# Crystals of three elements: band gap, effective electron mass and volume per atom

We calculated the band gap, effective electron mass and volume per atom of 6 crystals of three elements with BLYP+D3(BJ), using SIESTA. The values are collected below.

```
crystal	structure	band gap (eV)	electron mass (mₑ)	volume per atom (Å³)
SrCaH4	Pmc2_1	3.390	0.694	12.655
Ag3PS4	I-42m	1.136	0.208	21.718
Ga2SeS	P6_3mc	0.820	0.123	22.997
SrSnO3	cubic perovskite	0.546	0.143	14.038
Ga4Se3S	R3m	0.541	0.100	23.820
MgHg4S5	I-4m2	0.327	0.047	24.907
```

The band gap and the effective electron mass tend to rise together: where the band gap is larger, the effective electron mass is usually larger. Ga2SeS goes against this tendency. Its band gap is larger than that of SrSnO3 (0.820 eV against 0.546 eV), yet its effective electron mass is smaller (0.123 mₑ against 0.143 mₑ).